Single layers that contain selenium: mean nearest-neighbour distance and minimum direct gap

The following table covers 8 single layers that contain selenium. The mean nearest-neighbour distance and minimum direct gap given there were calculated in VASP with PBE+D3(BJ).

| crystal | mean nearest-neighbour distance (Å) | minimum direct gap (eV) |
|---|---|---|
| WSe2 | 2.5390 | 1.7 |
| PtSnSeS3 | 2.4452 | 1.6 |
| ZnSnSe2 | 2.5657 | 1.3 |
| GaSbSe2S | 2.6263 | 1.3 |
| HfSnSe4 | 2.6907 | 1.0 |
| Sb4Se5S | 2.6894 | 1.0 |
| InSb3Te4Se2 | 2.9120 | 0.7 |
| Sc2Sb2Te5Se | 2.8831 | 0.3 |

There is a general tendency for the mean nearest-neighbour distance to be smaller where the minimum direct gap is larger. For WSe2 and PtSnSeS3 the tendency is reversed. The minimum direct gap is 1.7 eV for WSe2 and 1.6 eV for PtSnSeS3, while the mean nearest-neighbour distance is 2.5390 Å and 2.4452 Å, so that the mean nearest-neighbour distance of WSe2 is larger despite its larger minimum direct gap. Averaged over the 4 crystals that contain antimony, the minimum direct gap is 0.8 eV. For the remaining crystals it is 1.4 eV.